# Formation energy and mean nearest-neighbour distance for crystals that contain gallium

The table lists the formation energy and mean nearest-neighbour distance of 11 crystals that contain gallium, calculated with MACE-MPA-0 in MACE. The mean atomic mass requires no calculation beyond the formula.

| crystal | structure | formation energy (eV/atom) | mean atomic mass (u) | mean nearest-neighbour distance (Å) |
|---|---|---|---|---|
| LuGaO3 | R3c | -2.87 | 59 | 2.003 |
| Al3GaO6 | R32 | -2.87 | 25 | 1.881 |
| ScGaIn2O6 | R3 | -2.25 | 44 | 2.047 |
| Li3AlGa2Se3S3 | Cm | -0.91 | 43 | 2.546 |
| Al2Ga5InN8 | P-42m | -0.67 | 39 | 1.946 |
| Nb2GaC | P6_3/mmc | -0.56 | 67 | 2.357 |
| AlGa3P2N2 | P3m1 | -0.44 | 41 | 2.093 |
| YGa3N4 | Cmmm | -0.40 | 44 | 2.140 |
| Ga3InTe4 | I422 | -0.31 | 104 | 2.865 |
| GaIn2As3 | I-4m2 | -0.26 | 87 | 2.601 |
| Ga3In5Au4 | P-43m | -0.22 | 131 | 2.810 |

Where the mean nearest-neighbour distance is larger, the formation energy is usually higher too. Li3AlGa2Se3S3 runs against this: its mean nearest-neighbour distance is larger than that of AlGa3P2N2 (2.546 Å against 2.093 Å), yet its formation energy is lower (-0.91 eV/atom against -0.44 eV/atom). ScGaIn2O6 and Al2Ga5InN8 also go against the tendency. The mean nearest-neighbour distance of ScGaIn2O6 is larger (2.047 Å vs. 1.946 Å), but its formation energy (-2.25 eV/atom) is lower than that of Al2Ga5InN8 (-0.67 eV/atom).